## Computed formation energy, density and mean nearest-neighbour distance of crystals that contain carbon

In VASP, we ran r2SCAN+rVV10 calculations on 18 crystals that contain carbon. The table holds the resulting formation energy, density and mean nearest-neighbour distance. Unlike the other columns, the mean atomic mass comes straight from the formula and not from the calculations.

\begin{tabular}{lrrrrr}
\hline
crystal & structure & formation energy (eV/atom) & density (g/cm³) & mean nearest-neighbour distance (Å) & mean atomic mass (u) \\
\hline
Si3C & P3m1 & 0.28 & 2.7 & 2.02 & 24.07 \\
Mg2Sc6C & Fm-3m & -0.26 & 2.8 & 2.48 & 36.71 \\
Se2C & rutile & 0.70 & 3.1 & 1.69 & 56.65 \\
Si6GeC5 & P3m1 & -0.10 & 3.4 & 1.92 & 25.10 \\
GeSiC2 & P-6m2 & 0.52 & 3.4 & 1.83 & 31.18 \\
Si3Ge2C & I-4m2 & 0.28 & 3.9 & 2.19 & 40.25 \\
Ti3C2 & R-3m & -0.90 & 4.6 & 2.10 & 33.52 \\
Si2Ge2SnC & P3m1 & 0.36 & 5.0 & 2.22 & 55.36 \\
SiSnC & P3m1 & 0.45 & 5.1 & 2.11 & 52.94 \\
SiSnC2 & R3m & 0.59 & 5.2 & 1.82 & 42.70 \\
Ti3GaC2 & P6\_3/mmc & -0.98 & 5.3 & 2.22 & 39.56 \\
In2CS & R3m & 0.08 & 5.5 & 2.27 & 68.43 \\
GeC & P6\_3mc & 0.32 & 5.8 & 1.98 & 42.32 \\
Sn2CO2 & I-4m2 & -0.61 & 6.6 & 2.03 & 56.29 \\
Nb2Cr2CN & P4mm & -0.52 & 7.7 & 2.07 & 52.64 \\
SiPbC2 & P-4m2 & 0.68 & 7.7 & 2.01 & 64.83 \\
GePb6C5 & P3m1 & 1.26 & 9.3 & 2.33 & 114.66 \\
HfTaNb2C2 & P3m1 & -0.65 & 10.9 & 2.21 & 94.88 \\
\hline
\end{tabular}

The density ranges from 2.7 g/cm³ for Si3C to 10.9 g/cm³ for HfTaNb2C2. The density and the mean atomic mass tend to move together in this table, although not every pair of crystals follows the pattern. Not every pair fits. Take Ti3GaC2 (density 5.3 g/cm³, mean atomic mass 39.56 u) and Se2C (density 3.1 g/cm³, mean atomic mass 56.65 u): Ti3GaC2 has the higher density, yet its mean atomic mass is lower. Se2C is less dense than Ti3GaC2 although its atoms are heavier. The reason is that they take up more room, 30.5 Å³ per atom against 12.4 Å³, and density is the mean atomic mass divided by the volume per atom.